Using VASP 6.6.1 with PBE, we calculated the density of states near the Fermi level and lattice parameter a of 10 crystals of space group Pm-3. The results are tabulated here. Mean atomic masses follow directly from the chemical formulae and were not computed.

```
crystal  DOS within 0.2 eV of the Fermi level (states/eV per atom)  mean atomic mass (u)  a (Å)
V6NiSi                                                       1.572                    49   4.69
V6AuSi                                                       1.535                    66   4.79
GaMo6As                                                      0.469                    90   4.96
V6FeAu                                                       1.056                    70   4.76
TiAlMo6                                                      0.718                    81   5.00
Zr6ZnNi                                                      1.332                    84   5.45
Mn6AlSi                                                      1.398                    48   4.48
AlMo6Si                                                      0.515                    79   4.94
V6SnSb                                                       0.966                    68   4.95
V6OsGe                                                       0.865                    71   4.77
```

A higher mean atomic mass mostly goes with a lower density of states near the Fermi level, though not in every case. Compared with V6OsGe, Zr6ZnNi has a higher mean atomic mass (84 u versus 71 u) and yet a higher density of states near the Fermi level (1.332 states/eV per atom versus 0.865 states/eV per atom). A mean density of states near the Fermi level of 0.567 states/eV per atom is found for the 3 crystals that contain molybdenum. The remaining crystals average 1.246 states/eV per atom.